Calculated Debye temperature and elastic constant C44 of crystals that contain bismuth

The table lists the Debye temperature and elastic constant C44 of 19 crystals that contain bismuth, calculated with PET-OMat-S in UPET.

```
crystal                     elastic Debye temperature (K)  C44 (GPa)
LaAl2BiO6 (R3)                                      530.0       86.8
Al2RuBiO6 (R3)                                      486.9       66.2
AlFeBi2O6 (R-3)                                     429.4       64.4
K3VBi2O9 (P4/mmm)                                   467.8       55.1
Ca6BiSbN2 (Fm-3m)                                   383.8       48.9
GdYPt2Bi2 (R3m)                                     214.3       40.0
TlBiO3 (cubic perovskite)                           302.1       39.5
La2BiSb (R-3m)                                      187.2       38.4
SrZrBi2 (R-3m)                                      158.1       37.4
IrBi3 (Im-3)                                        193.3       29.9
Ga4In4BiSb3As4 (R3m)                                226.9       21.8
Li2MgBi (P4/mmm)                                    262.9       21.1
GaInBiAs (R3m)                                      200.7       19.7
AlGaBi2 (R3m)                                       185.4       18.1
In3Bi2P (P3m1)                                      161.3       13.3
Ag2Bi2SeS3 (R-3m)                                   167.4        9.6
Li6CoBi2 (P-62m)                                    207.5        7.3
Ni2BiBr (P-4m2)                                     142.5        6.6
FeBiTe3 (cubic perovskite)                          110.7        4.1
```

Among these crystals, the elastic constant C44 of LaAl2BiO6 is highest, at 86.8 GPa. That of FeBiTe3 is lowest, at 4.1 GPa. Crystals with a higher elastic constant C44 tend to have a higher Debye temperature as well.

SrZrBi2 departs from this trend: its elastic constant C44 of 37.4 GPa exceeds the 7.3 GPa of Li6CoBi2, yet its Debye temperature of 158.1 K is lower than the 207.5 K of Li6CoBi2. For the 5 crystals that contain oxygen, the elastic constant C44 averages 62.4 GPa, compared with 22.6 GPa for the rest.